Computed outward shift of the neighbours, maximum shift of a host atom and defect formation energy for a set of point defects in crystals that contain hafnium

Calculations with SevenNet-0+D3(BJ) in SevenNet give the outward shift of the neighbours, maximum shift of a host atom and defect formation energy of the 14 point defects in crystals that contain hafnium listed below.

\begin{tabular}{lrrrrr}
\hline
crystal & crystal structure & defect & mean outward shift of neighbours (Å) & max. shift of a host atom (Å) & defect formation energy (eV) \\
\hline
Zr2Hf3Se7S3 & P3m1 & Zr vacancy (site 1 of 2), cell of 59 atoms & -0.06 & 1.016 & 5.425 \\
HfO2 & Pca2\_1 & Hf vacancy, cell of 23 atoms & 0.22 & 0.847 & 5.274 \\
HfS2 & CdI2 type & Hf vacancy, cell of 26 atoms & -0.06 & 0.822 & 1.947 \\
Mg4HfTiO8 & P222\_1 & Mg vacancy (site 2 of 3), cell of 27 atoms & 0.19 & 0.402 & 8.266 \\
HfSnSe3S & P3m1 & Sn-on-Se antisite (site 2 of 3), cell of 24 atoms & 0.03 & 0.377 & 1.856 \\
ZrHf3O8 & I-42m & O vacancy (4-fold site), cell of 23 atoms & 0.01 & 0.263 & 6.755 \\
ZrHf3S8 & P-3m1 & S vacancy (site 1 of 4), cell of 35 atoms & 0.21 & 0.223 & 3.325 \\
Hf2PtS6 & P-3m1 & Hf vacancy, cell of 35 atoms & -0.06 & 0.202 & 7.981 \\
Hf3N4 & I-43d & N vacancy, cell of 27 atoms & -0.01 & 0.186 & 2.683 \\
ZrHfGe2O8 & I-4 & Hf-on-Ge antisite (site 1 of 2), cell of 24 atoms & 0.18 & 0.184 & -4.900 \\
Zr2HfSe6 & P-3m1 & Zr vacancy, cell of 35 atoms & -0.15 & 0.168 & 6.314 \\
Zr3HfO8 & Amm2 & O vacancy (site 3 of 6), cell of 23 atoms & -0.03 & 0.147 & 6.137 \\
Ba2HfTiO6 & Fm-3m & Ba vacancy, cell of 29 atoms & 0.04 & 0.085 & 8.916 \\
HfSnO4 & Cm & Hf-on-Sn antisite (site 2 of 2), cell of 36 atoms & 0.00 & 0.036 & -5.723 \\
\hline
\end{tabular}

The maximum shift of a host atom ranges from 0.036 Å for the Hf-on-Sn antisite in HfSnO4 to 1.016 Å for the Zr vacancy in Zr2Hf3Se7S3. Sorting by maximum shift of a host atom leaves the outward shift of the neighbours without a recognisable pattern. The N vacancy in Hf3N4 and the Hf-on-Ge antisite in ZrHfGe2O8 have nearly the same maximum shift of a host atom, 0.186 Å and 0.184 Å, but clearly different outward shifts of the neighbours: -0.01 Å and 0.18 Å.

Each defect is neutral. Atoms removed or added are exchanged with the pure elements, and the energies refer to this exchange.